## Crystals of space group C2/m that contain selenium: minimum optical phonon frequency, effective hole mass and Poisson's ratio

Calculated values of the minimum optical phonon frequency, effective hole mass and Poisson's ratio for 7 crystals of space group C2/m that contain selenium are collected in the table. The calculations used PBEsol in the unnamed plane-wave code.

```
crystal   min. optical phonon at Γ (cm⁻¹)  hole mass (mₑ)  Poisson's ratio
Ga2HgSe2                            12.93           0.234             0.28
Mg6Se5S                            104.16           0.368             0.22
HfCu2Se3                            40.45           0.370             0.30
Y2Si2Se7                          −121.69           0.414             0.31
Ca5SeS4                            103.17           0.495             0.22
Ba5SeS4                             59.54           0.552             0.26
Sc2Se3                              58.56           0.611             0.29
```

A higher minimum optical phonon frequency mostly goes with a lower Poisson's ratio in this table. The tendency does not hold for HfCu2Se3 and Ga2HgSe2: HfCu2Se3 has the higher minimum optical phonon frequency, 40.45 cm⁻¹ against 12.93 cm⁻¹, but a higher Poisson's ratio, 0.30 against 0.28. Mg6Se5S has the highest minimum optical phonon frequency in the table, 104.16 cm⁻¹, and Y2Si2Se7 the lowest, −121.69 cm⁻¹.

A reminder for the table of phonon frequencies: imaginary frequencies are written as negative numbers, and their presence means the structure is unstable in this form.